### Debye temperature and minimum direct gap of crystals of two elements

7 crystals of two elements with their Debye temperature and minimum direct gap, calculated with AM05 in VASP 6.6.1.

| crystal | elastic Debye temperature (K) | minimum direct gap (eV) |
|---|---|---|
| CdTe (zinc blende) | 162 | 0.7 |
| Y2Se3 (P-3m1) | 180 | 1.5 |
| AlN (zinc blende) | 916 | 4.1 |
| BeS (zinc blende) | 713 | 5.6 |
| SiO2 (P3_221) | 560 | 6.1 |
| Rb2O (antifluorite) | 167 | 2.2 |
| ZnS (wurtzite) | 357 | 2.2 |

On the whole, the higher the Debye temperature, the larger the minimum direct gap. An exception is AlN: its Debye temperature is higher than that of SiO2 (916 K against 560 K), yet its minimum direct gap is smaller (4.1 eV against 6.1 eV).